Calculated change in volume per atom and distance to the site's neighbours of copper-doped crystals that contain silicon

The table below collects the calculated change in volume per atom and distance to the site's neighbours of 15 copper-doped crystals that contain silicon, obtained with r2SCAN in VASP 6.6.1.

| crystal | crystal structure | defect | change in volume (%) | mean distance to neighbours (Å) |
|---|---|---|---|---|
| ZnCdSiGeO6 | R3 | Cu-doped, cell of 40 atoms | -2.0 | 2.2112 |
| SiS2 | I-42d | Cu-doped, cell of 24 atoms | -0.2 | 2.2135 |
| ZrNi2Si2 | I4/mmm | Cu-doped, cell of 25 atoms | 0.5 | 2.3039 |
| CoNiSi4 | P4/mmm | Cu-doped, cell of 24 atoms | 1.0 | 2.3725 |
| Co3NiSi8 | Pm-3m | Cu-doped, cell of 48 atoms | 0.4 | 2.3734 |
| TiNiSi4 | P4/mmm | Cu-doped, cell of 24 atoms | 0.7 | 2.3916 |
| CoIrSi4 | P4/mmm | Cu-doped, cell of 24 atoms | -0.8 | 2.4300 |
| NiSi2 | fluorite | Cu-doped, cell of 48 atoms | -0.3 | 2.4552 |
| Pd2Si | antifluorite | Cu-doped, cell of 24 atoms | -0.5 | 2.4556 |
| BaSi2 | Pnma | Cu-doped, cell of 24 atoms | -0.9 | 2.4608 |
| AlCo2Si2 | P-3m1 | Cu-doped, cell of 30 atoms | 1.0 | 2.5087 |
| NbSiAs | P4/nmm | Cu-doped, cell of 24 atoms | -0.2 | 2.5556 |
| Co4Si3Ge | R3 | Cu-doped, cell of 32 atoms | 0.9 | 2.5675 |
| Cr3Si | Pm-3n | Cu-doped, cell of 32 atoms | 0.4 | 2.6170 |
| Mg2Si | antifluorite | Cu-doped, cell of 48 atoms | -1.1 | 2.6740 |

Here the change in volume per atom and the distance to the site's neighbours appear to vary independently of each other.